The table lists the formation energy and Fermi velocity of 11 crystals that contain phosphorus, calculated with rev-vdW-DF2 in Quantum ESPRESSO. Unlike the other columns, the mean atomic mass follows directly from the formula.

| crystal | structure | mean atomic mass (u) | formation energy (eV/atom) | mean Fermi velocity (×10⁵ m/s) |
|---|---|---|---|---|
| AlSbAsP | R3m | 63.7 | 0.10 | 8.5 |
| SnPbPF | Amm2 | 94.0 | -0.66 | 4.8 |
| GaBSbP | R3m | 58.3 | 0.02 | 8.9 |
| In2PN | P-3m1 | 68.7 | 0.36 | 6.7 |
| B2PN | P-3m1 | 16.7 | 1.10 | 9.7 |
| TaInPI | P3m1 | 113.4 | -0.29 | 2.7 |
| Ga2PN | P-3m1 | 46.1 | 0.26 | 8.8 |
| Al2PN | P-3m1 | 24.7 | -0.37 | 9.7 |
| BSbAsP | R3m | 59.6 | 0.00 | 12.4 |
| AlInPBr | P4mm | 63.2 | -0.27 | 4.6 |
| BeSiP2 | P-6m2 | 24.8 | 0.38 | 6.4 |

For BSbAsP the Fermi velocity is 12.4 ×10⁵ m/s, the highest Fermi velocity listed. For TaInPI it is 2.7 ×10⁵ m/s, the lowest Fermi velocity listed. In most cases, the mean atomic mass is lower where the Fermi velocity is higher. One case against the trend: for BSbAsP the Fermi velocity is 12.4 ×10⁵ m/s and the mean atomic mass is 59.6 u, for BeSiP2 the Fermi velocity is 6.4 ×10⁵ m/s and the mean atomic mass is 24.8 u. The higher Fermi velocity here comes with the higher mean atomic mass. The mean Fermi velocity is 4.7 ×10⁵ m/s among the 3 crystals that contain indium and 8.7 ×10⁵ m/s among the others.